The table holds calculated density and mean nearest-neighbour distance. It covers 10 crystals of space group R-3m that contain oxygen. The method is PET-OMat-S, and the program is UPET. The mean atomic mass follows directly from the formula of each crystal.

```
crystal     density (g/cm³)  mean nearest-neighbour distance (Å)  mean atomic mass (u)
NaTiO2                  3.9                                 2.16                    26
Li3NbFe3O8              4.3                                 2.07                    27
Li3FeNi3O8              4.4                                 1.95                    25
Li4MnCo3O8              4.8                                 1.99                    24
LiGaO2                  4.9                                 2.06                    27
BaSrO2                  5.4                                 2.68                    64
LiRhO2                  6.1                                 2.10                    35
RbErO2                  6.9                                 2.46                    71
NaLuO2                  7.2                                 2.31                    57
Zr2Hf3O10               8.8                                 2.20                    59
```

Crystals with a higher mean atomic mass mostly have a larger mean nearest-neighbour distance as well. Li3NbFe3O8 and NaTiO2 run against this tendency. The mean atomic mass of Li3NbFe3O8 is higher, at 27 u against 26 u. Yet its mean nearest-neighbour distance is smaller, at 2.07 Å against 2.16 Å.